Here are maximum atomic spin moment and maximum gap near the Fermi level of 15 point defects in crystals that contain niobium. Every number comes from a PBEsol calculation in SIESTA 5.4.2.

```
crystal    crystal structure                                                               defect  max. spin moment of an atom (μB)  max. gap near the Fermi level (eV)
NbAlO4                  Pnc2                                           Si-doped, cell of 24 atoms                              0.25                                 2.6
NbPO5                 P4/nmm                                           Zr-doped, cell of 28 atoms                              0.33                                 2.8
KNbO3                   Amm2  Nb vacancy, −1% biaxial strain in the (100) plane, cell of 29 atoms                              0.33                                 1.5
LaNbO4                I4_1/a                                    Nb interstitial, cell of 25 atoms                              0.37                                 2.4
ScNbO4                  P2/c                                    Sc interstitial, cell of 25 atoms                              0.38                                 2.3
NbSe2Br2                   –                                    Ti-doped, sheet, cell of 30 atoms                              0.47                                 0.5
NaLiNb2O6                 R3                                            W-doped, cell of 40 atoms                              0.51                                 3.5
Ba2LaNbO6               I4/m                                         La vacancy, cell of 39 atoms                              0.53                                 2.8
YNbO4                   P2/c                                          Y vacancy, cell of 23 atoms                              0.54                                 2.6
Y2TaNbO8                  P2                            Y vacancy (site 1 of 2), cell of 23 atoms                              0.55                                 2.7
Ta3NbO10                Amm2                                    Nb interstitial, cell of 29 atoms                              0.60                                 2.0
TaNbO5                  P2/m                                            P-doped, cell of 28 atoms                              0.70                                 0.8
Li2NbBiO6                 R3                                         Bi vacancy, cell of 39 atoms                              0.78                                 0.8
LiNbO3                   R-3                                         Nb vacancy, cell of 39 atoms                              0.93                                 2.5
Li2TaNbO6                 R3                                  Li-on-Ta antisite, cell of 40 atoms                              0.95                                 2.6
```

Maximum gap near the Fermi level ranges from 0.5 eV for Ti-doped NbSe2Br2 to 3.5 eV for W-doped NaLiNb2O6. In this set, maximum gap near the Fermi level does not follow maximum atomic spin moment in any clear way.